What follows are calculated density and volume per atom for 8 crystals that contain arsenic. I did the calculations in VASP 6.6.1 at the PBEsol level. The column with the mean atomic mass is taken from the formula, not from the calculations.

```
crystal,structure,density (g/cm³),mean atomic mass (u),volume per atom (Å³)
MgSiAs2,R-3m,4.50,50.6,18.675
Li4Mg4Bi3As,P-43m,4.78,68.9,23.933
Al2In2As3N,P3m1,4.93,65.3,21.993
Cd2As3P,C2,5.57,80.1,23.878
Fe2AsCl,R3m,6.18,55.5,14.915
SrCo2As2,I4/mmm,6.76,71.1,17.464
Ag3As,P6_3cm,9.34,99.6,17.720
LuNi4As2,P4_2/mnm,9.95,79.9,13.335
```

The spread in volume per atom is set by Li4Mg4Bi3As, at 23.933 Å³, and LuNi4As2, at 13.335 Å³. As far as I can see, volume per atom tends to drop as density rises in this set. One case that goes against this is Cd2As3P and MgSiAs2: Cd2As3P has the higher density of the two (5.57 g/cm³ against 4.50 g/cm³), yet its volume per atom of 23.878 Å³ is larger than the 18.675 Å³ of MgSiAs2. Although the atoms of Cd2As3P take up more room than those of MgSiAs2, they are heavier on average (80.1 u against 50.6 u), and that is why Cd2As3P is the denser of the two.